## Sheets that contain selenium: ionisation energy and electron affinity

The table below lists the ionisation energy and electron affinity of 12 sheets that contain selenium, calculated with PBEsol in GPAW. The calculations start from structures that had been relaxed beforehand with PBE.

| crystal | ionisation energy (eV) | electron affinity (eV) |
|---|---|---|
| Y2Se2O | 4.73 | 4.7 |
| Hf4TeSe4S3 | 5.18 | 5.1 |
| Sb4Te2Se3S | 5.22 | 4.8 |
| Sb2Se3 | 5.27 | 4.6 |
| VTeSe | 5.30 | 5.2 |
| ZrHf3Se8 | 5.56 | 5.1 |
| InBiSe3 | 5.62 | 5.0 |
| ZrTiSe2S2 | 5.63 | 5.6 |
| Zr2SeS3 | 6.07 | 5.4 |
| Hf2SeS3 | 6.13 | 5.3 |
| Bi4Se3S3 | 6.17 | 5.3 |
| HfSnSeS3 | 6.44 | 6.3 |

The electron affinity and the ionisation energy tend to rise together: a larger electron affinity usually comes with a higher ionisation energy. ZrTiSe2S2 goes against this trend. Its electron affinity is larger than that of Bi4Se3S3, 5.6 eV against 5.3 eV. Yet its ionisation energy is lower, 5.63 eV against 6.17 eV. Among these crystals, HfSnSeS3 has the largest electron affinity, at 6.3 eV, and Sb2Se3 the smallest, at 4.6 eV.